# Maximum atomic spin moments of crystals of two elements

Using PW91 as implemented in PySCF, we computed the maximum atomic spin moments of 6 crystals of two elements, and the table shows them side by side. The structures themselves come from an earlier relaxation with PBE. The mean atomic mass column is read off the formula, not computed in the runs.

```
crystal  structure  max. spin moment of an atom (μB)  mean atomic mass (u)
FePt        P4/mmm                             3.115                 125.5
ErAs     rock salt                             2.678                 121.1
FeTe     NiAs type                             2.231                  91.7
CoPd        P4/mmm                             1.960                  82.7
NdO      rock salt                             3.656                  80.1
FeNi        P4/mmm                             2.758                  57.3
```

CoPd has the smallest maximum atomic spin moment in the set, 1.960 μB, while that of NdO is the largest, at 3.656 μB. As far as this table goes, mean atomic mass and maximum atomic spin moment appear unrelated.